Maximum gap near the Fermi level and maximum atomic spin moment across point defects in crystals that contain oxygen

This brief covers 9 point defects in crystals that contain oxygen. For each, it gives maximum gap near the Fermi level and maximum atomic spin moment. The values come from SCAN calculations run in VASP. Structure relaxation used a different method: r2SCAN.

```
crystal     crystal structure                                      defect  max. gap near the Fermi level (eV)  max. spin moment of an atom (μB)
SiO2                       C2                                     4.17% N                                3.85                               0.6
KNa2AsO4                I-42m                  Sn-doped, cell of 32 atoms                                3.66                               0.2
Li2ZrTeO6                  R3  Li vacancy (site 1 of 2), cell of 39 atoms                                3.57                               0.1
LiIO3                    P6_3                  Sn-doped, cell of 30 atoms                                2.83                               0.2
Y2TaNbO8                   C2   Y vacancy (site 1 of 2), cell of 23 atoms                                2.53                               0.6
InBO3                    R-3c                                     16.7% N                                1.60                               0.6
Ta2NbSbO10                 Cm                                       10% N                                1.26                               0.6
WMoO6                    P4mm            F interstitial, cell of 33 atoms                                0.92                               0.7
Na14Mn2O9                 P-3  Na vacancy (site 3 of 3), cell of 24 atoms                                0.50                               4.3
```

The maximum gap near the Fermi level and the maximum atomic spin moment tend to move in opposite directions. Crystals with a larger maximum gap near the Fermi level mostly have a smaller maximum atomic spin moment. SiO2 with 4.17% N goes against this trend. Its maximum gap near the Fermi level is larger than that of Sn-doped LiIO3, 3.85 eV against 2.83 eV. Yet its maximum atomic spin moment is larger, 0.6 μB against 0.2 μB. The maximum gap near the Fermi level spans from 0.50 eV for the Na vacancy in Na14Mn2O9 to 3.85 eV for SiO2 with 4.17% N.